Calculated values of the mean nearest-neighbour distance, work function and surface energy are presented for 9 films with (110) faces. The calculations were carried out with SIESTA at the PW91 level.

```
crystal       crystal structure    film  mean nearest-neighbour distance (Å)  work function (eV)  surface energy (J/m²)
ScAg(110)             CsCl type   7.3 Å                                2.898                 3.1                   1.26
Ni2CuIr(110)               Pmmm   8.4 Å                                2.539                 5.0                   2.25
ZrNi(110)                  Cmcm   9.4 Å                                2.587                 2.3                   2.15
Cu(110)                     fcc  10.1 Å                                2.516                 4.2                   1.93
Au(110)                     bcc   9.3 Å                                2.862                 5.1                   1.12
Co2NiIr(110)               Pmmm   6.3 Å                                2.488                 4.9                   2.34
Al2Pt(110)         antifluorite   8.4 Å                                2.538                 4.3                   1.38
Ti2CN(110)               P4/mmm   6.4 Å                                2.100                 3.4                   1.52
ZnCdO2(110)              P4/mmm   6.8 Å                                2.191                 4.6                   0.61
```

The mean nearest-neighbour distance and the work function do not appear to be related in any systematic way here. Values of the work function range from 2.3 eV for ZrNi(110) to 5.1 eV for Au(110).